# Calculated Fermi velocity and volume per atom for crystals of space group Amm2

The table lists the Fermi velocity and volume per atom of 18 crystals of space group Amm2, calculated with PBE in VASP 6.6.1. Unlike the other columns, the mean atomic mass follows directly from the formula.

```
crystal,mean Fermi velocity (×10⁵ m/s),volume per atom (Å³),mean atomic mass (u)
MnCoB2,2.186,8.1,33.9
FeNiB2,3.426,8.0,34.0
CoNiB2,3.220,7.9,34.8
YCoC2,2.280,12.1,43.0
FePdB2,3.631,9.3,46.0
YPdC2,3.493,13.8,54.8
LaNiC2,2.858,14.0,55.4
LuFeC2,2.251,11.6,63.7
LuCoC2,2.481,11.5,64.5
Ca2ZnSn,4.349,28.7,66.1
FePtB2,3.482,9.5,68.1
CoPtB2,3.819,9.4,68.9
TaNbB2,5.753,11.5,73.9
Ga2FeAg,3.492,15.5,75.8
YNbZnCo,2.643,18.2,76.5
ZrNbZn2,2.764,17.8,78.7
HfTiGe2,4.132,17.6,92.9
La2CdGe,1.939,29.6,115.7
```

The highest Fermi velocity is found for TaNbB2 and the lowest for La2CdGe, with 5.753 ×10⁵ m/s and 1.939 ×10⁵ m/s. No clear link between the mean atomic mass and the Fermi velocity appears in these data. The Fermi velocity follows no single direction along FeNiB2 3.426 ×10⁵ m/s, FePdB2 3.631 ×10⁵ m/s, FePtB2 3.482 ×10⁵ m/s, where only one element changes down its group.